For 12 crystals that contain palladium, the Fermi velocity, density of states near the Fermi level and product of resistivity and mean free path were computed at the PBEsol level with Quantum ESPRESSO. The values are given in the table.

```
crystal	structure	mean Fermi velocity (×10⁵ m/s)	DOS within 0.2 eV of the Fermi level (states/eV per atom)	resistivity × mean free path (×10⁻¹⁶ Ω m²)
Ni3Pd	P4/mmm	2.43	1.57	5.30
PdPt3	P4/mmm	3.28	1.78	4.02
CuAuPd2	P3m1	4.21	0.76	8.71
Ti2Pd	I4/mmm	4.24	0.62	11.18
PdRu	P4/nmm	4.63	1.01	5.23
Hf2Pd	I4/mmm	4.90	0.60	12.13
CdPd	WC type	7.77	0.41	9.81
Li2PdSb	F-43m	8.19	0.31	11.47
Au3Pd	Pmm2	8.81	0.34	10.01
Li2InPd	F-43m	8.96	0.37	8.91
HgPd	P4/mmm	9.82	0.26	12.21
LiIn2Pd	Heusler	10.52	0.26	12.10
```

Of the crystals listed, HgPd had the largest product of resistivity and mean free path (12.21 ×10⁻¹⁶ Ω m²) and PdPt3 the smallest (4.02 ×10⁻¹⁶ Ω m²). The data showed a general tendency for the density of states near the Fermi level to be lower where the product of resistivity and mean free path was larger. The tendency did not hold for Ti2Pd compared with Li2InPd: with a larger product of resistivity and mean free path (11.18 ×10⁻¹⁶ Ω m² against 8.91 ×10⁻¹⁶ Ω m²), Ti2Pd had a higher density of states near the Fermi level, 0.62 states/eV per atom against 0.37 states/eV per atom. Hf2Pd and Au3Pd also departed from the trend. Although the product of resistivity and mean free path of Hf2Pd (12.13 ×10⁻¹⁶ Ω m²) was larger than that of Au3Pd (10.01 ×10⁻¹⁶ Ω m²), the density of states near the Fermi level of Hf2Pd was higher, at 0.60 states/eV per atom compared with 0.34 states/eV per atom.